## Table of bulk modulus, elastic constant C33 and maximum zone-centre phonon frequency without LO shift for crystals that contain calcium

Here you find 14 crystals that contain calcium with their bulk modulus, elastic constant C33 and maximum zone-centre phonon frequency without LO shift, each calculated with PBEsol in Quantum ESPRESSO 7.5.

```
crystal   structure  bulk modulus (GPa)  C33 (GPa)  max. phonon at Γ, no LO shift (cm⁻¹)
CaBe2N2       P-3m1               165.2        426                                810.22
Ca2MgO3       P-3m1               125.7        252                                556.17
CaSb2O6       P-31m               103.3        107                                638.49
CaMgC2O6        R-3                95.6        110                               1442.19
CaCrO4     I4_1/amd                77.5        189                                937.74
Ba2CaF6       P-3m1                65.8        107                                375.77
CaSi2          R-3m                65.5        137                                419.38
Ca2BrN         R-3m                60.9        108                                411.53
CaZnSbF      P4/nmm                56.3         76                                267.12
Ca4PdS6        R-3c                49.4         90                                292.87
SrCaPCl      P4/mmm                43.6        156                                250.16
Ca2PBr         R-3m                38.1         58                                265.58
CaTl      CsCl type                37.5         81                                134.99
Ca2SbI         R-3m                27.9         40                                205.17
```

In general, a higher bulk modulus goes with a higher maximum zone-centre phonon frequency without LO shift in this table. Compare Ca2MgO3 and CaCrO4: the bulk modulus is 125.7 GPa for Ca2MgO3 and 77.5 GPa for CaCrO4, while the maximum zone-centre phonon frequency without LO shift is 556.17 cm⁻¹ and 937.74 cm⁻¹. So Ca2MgO3 has the higher bulk modulus but a lower maximum zone-centre phonon frequency without LO shift. If you average the maximum zone-centre phonon frequency without LO shift over the 4 crystals that contain oxygen, you get 893.65 cm⁻¹. For the remaining crystals you get 343.28 cm⁻¹.